The table below lists 11 crystals of three elements with their volume per atom and density of states near the Fermi level, all calculated with r2SCAN in VASP 6.6.1.

| crystal | structure | volume per atom (Å³) | DOS within 0.2 eV of the Fermi level (states/eV per atom) |
|---|---|---|---|
| Mg2PdPt | Heusler | 15.511 | 0.3 |
| LiIr2Sn | Heusler | 14.687 | 0.2 |
| LuGa3Te4 | I422 | 26.531 | 0.3 |
| Hg2TeS | R-3m | 24.708 | 0.5 |
| SrTlHg2 | Heusler | 27.956 | 0.5 |
| Ga2SbP | R3m | 24.413 | 0.0 |
| LaCo2C2 | I4/mmm | 12.100 | 0.5 |
| Cr3Ga2Mo3 | R32 | 13.516 | 0.6 |
| Ti4Al3Si | Cmmm | 15.519 | 0.7 |
| BiSbSe3 | Immm | 27.661 | 0.4 |
| WMo2C3 | P-6m2 | 10.407 | 0.2 |

Ti4Al3Si has the highest density of states near the Fermi level in the table at 0.7 states/eV per atom, and Ga2SbP the lowest density of states near the Fermi level at 0.0 states/eV per atom. For this set, knowing the density of states near the Fermi level tells you little about the volume per atom.